**Computed density and volume per atom for a set of crystals that contain lanthanum**

The following table lists 8 crystals that contain lanthanum together with their density and volume per atom, values that were obtained from PET-OMAD-S+D3(BJ) calculations carried out in UPET 0.3.1. It should be kept in mind that the mean atomic mass is determined by the formula and is not an outcome of the calculations.

\begin{tabular}{lrrrr}
\hline
crystal & structure & density (g/cm³) & mean atomic mass (u) & volume per atom (Å³) \\
\hline
Cs2NaLaCl6 & Fm-3m & 3.40 & 64.0 & 31.293 \\
LaCl3 & P6\_3/m & 3.93 & 61.3 & 25.877 \\
La2O3 & P6/mmm & 4.77 & 65.2 & 22.696 \\
NaLaScNbO6 & C2/m & 5.28 & 39.6 & 12.440 \\
La2MgTiO6 & P2\_1/c & 6.11 & 44.6 & 12.117 \\
La2Zr2O7 & Fd-3m & 6.13 & 52.0 & 14.096 \\
LaGaO3 & R-3c & 7.30 & 51.3 & 11.677 \\
LaTa3Pb3O12 & R3m & 10.03 & 78.7 & 13.030 \\
\hline
\end{tabular}

On the whole, crystals with a higher density tend to have a smaller volume per atom, although the tendency is not without exceptions. The comparison between La2Zr2O7 and NaLaScNbO6 does not fit this picture. The density of La2Zr2O7 is 6.13 g/cm³, higher than the 5.28 g/cm³ of NaLaScNbO6, but the volume per atom of La2Zr2O7 is larger, at 14.096 Å³ compared with 12.440 Å³. That La2Zr2O7 is denser than NaLaScNbO6 even though its atoms occupy more room is explained by their greater average mass: 52.0 u for La2Zr2O7, compared with 39.6 u for NaLaScNbO6. The largest volume per atom in the table is found for Cs2NaLaCl6, namely 31.293 Å³, and the smallest for LaGaO3, namely 11.677 Å³.